Computed mean nearest-neighbour distance and formation energy of some crystals that contain aluminium

The table below lists the mean nearest-neighbour distance and formation energy of 12 crystals that contain aluminium, as calculated with PET-OMat-S in UPET.

| crystal | structure | mean nearest-neighbour distance (Å) | formation energy (eV/atom) |
|---|---|---|---|
| Al3GaIn2P6 | P3m1 | 2.4122 | -0.43 |
| AlCu5 | P-62m | 2.5825 | -0.13 |
| Al3In2P5 | Imm2 | 2.4177 | -0.47 |
| Al2CoCu | Cmme | 2.5100 | -0.38 |
| Al2GaSb3 | Cmcm | 2.7568 | 0.07 |
| Al4In4Bi4As3P | Imm2 | 2.6174 | -0.09 |
| Li3Al2Pd3 | Pmm2 | 2.6456 | -0.53 |
| BaSrAl7Ge | P4mm | 2.8226 | -0.26 |
| AlNiCuAg | P4mm | 2.5305 | -0.19 |
| YAlGaN3 | Cm | 1.9797 | -1.16 |
| Mn2AlCo4Ge | P4/mmm | 2.4705 | -0.33 |
| ZnAl2 | CdI2 type | 2.7925 | 0.01 |

No crystal in the table exceeds Al2GaSb3 in formation energy, which reaches 0.07 eV/atom there, and none falls below YAlGaN3, at -1.16 eV/atom. Crystals with a larger mean nearest-neighbour distance mostly have a higher formation energy as well. The tendency has exceptions. One is Li3Al2Pd3, which has a larger mean nearest-neighbour distance than Mn2AlCo4Ge (2.6456 Å against 2.4705 Å) but a formation energy of -0.53 eV/atom, lower than the -0.33 eV/atom of Mn2AlCo4Ge.